# Table of density of states near the Fermi level and degree of spin polarisation near the Fermi level for crystals of four elements

The table below lists the density of states near the Fermi level and degree of spin polarisation near the Fermi level of 9 crystals of four elements, calculated with revPBE in Quantum ESPRESSO 7.5. The crystal structures had been relaxed with PBE beforehand. Unlike the other columns, the mean atomic mass is derived from the formula alone and not from the calculations.

<table>
<tr><th>crystal</th><th>structure</th><th>DOS within 0.2 eV of the Fermi level (states/eV per atom)</th><th>degree of spin polarisation (%)</th><th>mean atomic mass (u)</th></tr>
<tr><td>NbVWO6</td><td>Cm</td><td>0.474</td><td>14</td><td>47</td></tr>
<tr><td>MnIrBi2O6</td><td>P4mm</td><td>0.363</td><td>22</td><td>76</td></tr>
<tr><td>Ba2TaRuO6</td><td>P4/mmm</td><td>0.292</td><td>38</td><td>65</td></tr>
<tr><td>BaRu2PbO6</td><td>Imm2</td><td>0.394</td><td>41</td><td>64</td></tr>
<tr><td>BaSrRu2O6</td><td>Imm2</td><td>0.386</td><td>44</td><td>52</td></tr>
<tr><td>FeIrBi2O6</td><td>P4mm</td><td>0.402</td><td>45</td><td>76</td></tr>
<tr><td>Ba2TaCoO6</td><td>P4/mmm</td><td>0.277</td><td>58</td><td>61</td></tr>
<tr><td>CoIrBi2O6</td><td>P4mm</td><td>0.682</td><td>73</td><td>77</td></tr>
<tr><td>Ti2NiCuO6</td><td>R3</td><td>0.428</td><td>96</td><td>31</td></tr>
</table>

Among the entries, Ti2NiCuO6 has the highest degree of spin polarisation near the Fermi level, at 96 %, and NbVWO6 has the lowest degree of spin polarisation near the Fermi level, at 14 %. For the crystals considered here, the density of states near the Fermi level and the degree of spin polarisation near the Fermi level vary largely independently of each other.